Computed mean nearest-neighbour distance, density and effective electron mass across crystals of space group Imm2

Here we look at 10 crystals of space group Imm2. Their mean nearest-neighbour distance, density and effective electron mass were calculated in VASP with TPSS, and the table below shows the results.

| crystal | mean nearest-neighbour distance (Å) | density (g/cm³) | electron mass (mₑ) |
|---|---|---|---|
| Cd3Te2Se | 2.7466 | 5.49 | 0.07 |
| Mg3Te2Se | 2.6708 | 3.56 | 0.19 |
| Zn3Te2Se | 2.5290 | 5.51 | 0.10 |
| Ga3As2P | 2.4093 | 4.83 | 0.05 |
| Al3P2N | 2.0717 | 2.61 | 0.35 |
| SiGe2SnO8 | 1.8592 | 5.86 | 0.24 |
| HfSiO4 | 1.7052 | 3.14 | 0.66 |
| SnSiO4 | 1.6994 | 2.70 | 0.74 |
| SiGeO4 | 1.6515 | 2.35 | 0.63 |
| SiCO4 | 1.4381 | 2.29 | 0.69 |

Crystals with a larger effective electron mass tend to have a smaller mean nearest-neighbour distance. You can see an exception in Mg3Te2Se and Ga3As2P: Mg3Te2Se has the larger effective electron mass of the two, 0.19 mₑ compared with 0.05 mₑ, and still its mean nearest-neighbour distance (2.6708 Å) is larger than that of Ga3As2P (2.4093 Å). Averaged over the 5 crystals that contain oxygen, the effective electron mass comes to 0.59 mₑ, compared with 0.15 mₑ for the rest of the table.